## Table of density and volume per atom for crystals of space group Cm

Calculations with MACE-MPA-0 in MACE 0.3.16 gave the density and volume per atom listed here for 11 crystals of space group Cm. No calculation is needed for the mean atomic mass, which follows from the formula.

<table>
<tr><th>crystal</th><th>density (g/cm³)</th><th>mean atomic mass (u)</th><th>volume per atom (Å³)</th></tr>
<tr><td>Li2TiCoO4</td><td>4.2</td><td>23</td><td>9.22</td></tr>
<tr><td>ScAl2Ga2InN6</td><td>4.9</td><td>36</td><td>12.47</td></tr>
<tr><td>Al2GaIn3N6</td><td>5.7</td><td>46</td><td>13.32</td></tr>
<tr><td>La2TaAsO8</td><td>6.9</td><td>55</td><td>13.21</td></tr>
<tr><td>Lu2AlGaS5O</td><td>5.2</td><td>62</td><td>19.91</td></tr>
<tr><td>Ba4Cu2S3O3</td><td>5.0</td><td>68</td><td>22.71</td></tr>
<tr><td>Mg5HgTe2Se3S</td><td>4.0</td><td>71</td><td>29.38</td></tr>
<tr><td>Ga3In3As5P</td><td>5.1</td><td>80</td><td>26.26</td></tr>
<tr><td>AlGa2InSb3As</td><td>5.1</td><td>90</td><td>29.64</td></tr>
<tr><td>Zn2SnTe2Se</td><td>5.1</td><td>97</td><td>31.38</td></tr>
<tr><td>InGe2SbTe5</td><td>5.8</td><td>113</td><td>32.63</td></tr>
</table>

Of all entries, InGe2SbTe5 has the largest volume per atom (32.63 Å³) and Li2TiCoO4 the smallest (9.22 Å³). A higher mean atomic mass is, as a rule, accompanied by a larger volume per atom.

The tendency does not hold for La2TaAsO8 and Al2GaIn3N6. Although the mean atomic mass of La2TaAsO8, 55 u, is higher than that of Al2GaIn3N6, 46 u, its volume per atom of 13.21 Å³ is smaller than the 13.32 Å³ of Al2GaIn3N6. The 3 crystals that contain tellurium have a mean volume per atom of 31.13 Å³, the others one of 18.34 Å³.